## Crystals that contain indium: calculated effective electron mass and mean nearest-neighbour distance

We compute the effective electron mass and mean nearest-neighbour distance of 14 crystals that contain indium with LDA, using GPAW 26.7.0, and collect the results in the table below. We derive the mean atomic mass from each formula, independently of the calculations.

| crystal | electron mass (mₑ) | mean nearest-neighbour distance (Å) | mean atomic mass (u) |
|---|---|---|---|
| ZnGaInSe4 (I-4) | 0.099 | 2.44 | 80.83 |
| InCdS2Cl (P2/m) | 0.186 | 2.52 | 65.36 |
| LiInO2 (I4_1/amd) | 0.305 | 2.15 | 38.44 |
| GaInTeSe (R3m) | 0.062 | 2.60 | 97.78 |
| AlIn2Sb3 (Imm2) | 0.022 | 2.69 | 103.65 |
| AlIn2As2P (Cm) | 0.053 | 2.44 | 72.91 |
| Al3Ga2In3As8 (Pm) | 0.047 | 2.47 | 72.76 |
| Sc2InN3 (P-3m1) | 0.514 | 2.22 | 41.13 |
| Al3InN4 (Pm) | 0.269 | 1.90 | 31.47 |
| InP (wurtzite) | 0.055 | 2.52 | 72.90 |
| In2SeS (Pmn2_1) | 0.178 | 2.56 | 85.17 |
| In2S3 (R-3c) | 0.078 | 2.53 | 65.16 |
| YInAg2S4 (I-4) | 0.263 | 2.47 | 68.46 |
| Al3InSbP3 (Pmm2) | 0.295 | 2.43 | 51.31 |

The effective electron mass and the mean atomic mass run in opposite directions: where the effective electron mass is larger, the mean atomic mass is usually lower. Compared with Al3Ga2In3As8, In2SeS has a larger effective electron mass (0.178 mₑ against 0.047 mₑ), yet a higher mean atomic mass (85.17 u against 72.76 u), contrary to the trend. The trend also fails for ZnGaInSe4 relative to InP. For ZnGaInSe4 we obtain an effective electron mass of 0.099 mₑ and a mean atomic mass of 80.83 u, and for InP the values are 0.055 mₑ and 72.90 u. Thus ZnGaInSe4 has the larger effective electron mass but the higher mean atomic mass. The largest effective electron mass belongs to Sc2InN3 (0.514 mₑ) and the smallest effective electron mass to AlIn2Sb3 (0.022 mₑ).